Screening of crystals that contain sulfur by effective hole mass and volume per atom

The table below lists the effective hole mass and volume per atom of 13 crystals that contain sulfur, all calculated with PBE+D3(BJ) in the unnamed code.

\begin{tabular}{lrrr}
\hline
crystal & structure & hole mass (mₑ) & volume per atom (Å³) \\
\hline
W2Mo2Se7S & Cm & 0.9 & 19.50 \\
BaBiS2F & P4/nmm & 0.8 & 24.42 \\
WMo3Se3S5 & Cm & 0.8 & 18.22 \\
WMoSe2S2 & P3m1 & 0.8 & 18.56 \\
W2Mo2SeS7 & Cm & 0.7 & 17.68 \\
GaInS2 & P6\_3mc & 0.3 & 23.85 \\
Al4TeSeS2 & P3m1 & 0.3 & 24.27 \\
HfSnSe2S2 & Cm & 0.3 & 23.85 \\
Ga6TeSe3S2 & Cm & 0.3 & 24.43 \\
Sc2TeSeS & R3m & 0.3 & 24.46 \\
AlGa3In4Se6S2 & P3m1 & 0.2 & 26.01 \\
In6TeSe2S3 & Cm & 0.2 & 28.81 \\
In4Se3S & P3m1 & 0.2 & 28.71 \\
\hline
\end{tabular}

Crystals with a larger effective hole mass mostly have a smaller volume per atom, though the trend is not strict. An exception to this trend shows up with W2Mo2Se7S and W2Mo2SeS7. Although W2Mo2Se7S has the larger effective hole mass of the two (0.9 mₑ against 0.7 mₑ), its volume per atom is larger, at 19.50 Å³ against 17.68 Å³. In6TeSe2S3 stands out with the largest volume per atom in the table (28.81 Å³), and W2Mo2SeS7 has the smallest volume per atom (17.68 Å³).

The calculations cover every crystal listed, but they don't show whether each one can be made, and some exist only on paper so far.